### Calculated formation energy and band gap of crystals that contain zinc

We calculated the formation energy and band gap of 10 crystals that contain zinc with r2SCAN, using VASP, and list them in the following table.

| crystal | structure | formation energy (eV/atom) | band gap (eV) |
|---|---|---|---|
| Zn2Cd2SnTe5 | Cm | −0.4150 | 1.338 |
| Zn2CdTeSe2 | P3m1 | −0.6603 | 0.299 |
| Zn3Hg2SeS4 | R3m | −0.6069 | 0.692 |
| ZnCdSnO4 | Pmma | −1.6379 | 1.064 |
| Zn2BeF6 | C222 | −2.7607 | 5.591 |
| Mg2ZnCdSe4 | P4/mmm | −0.9928 | 0.000 |
| Zn3SiS | P3m1 | −0.1226 | 0.000 |
| ZnPbP2 | P-4m2 | −0.0781 | 0.000 |
| Zn3P2 | Ia-3 | −0.2430 | 0.627 |
| Mg3Zn4Cd2Se9 | Cm | −1.0234 | 1.884 |

Across the table, a higher formation energy generally occurs with a smaller band gap. Compared with Mg2ZnCdSe4, Zn2Cd2SnTe5 has a higher formation energy (−0.4150 eV/atom versus −0.9928 eV/atom) and yet a larger band gap (1.338 eV versus 0.000 eV). The highest formation energy in the table belongs to ZnPbP2 (−0.0781 eV/atom), the lowest formation energy to Zn2BeF6 (−2.7607 eV/atom).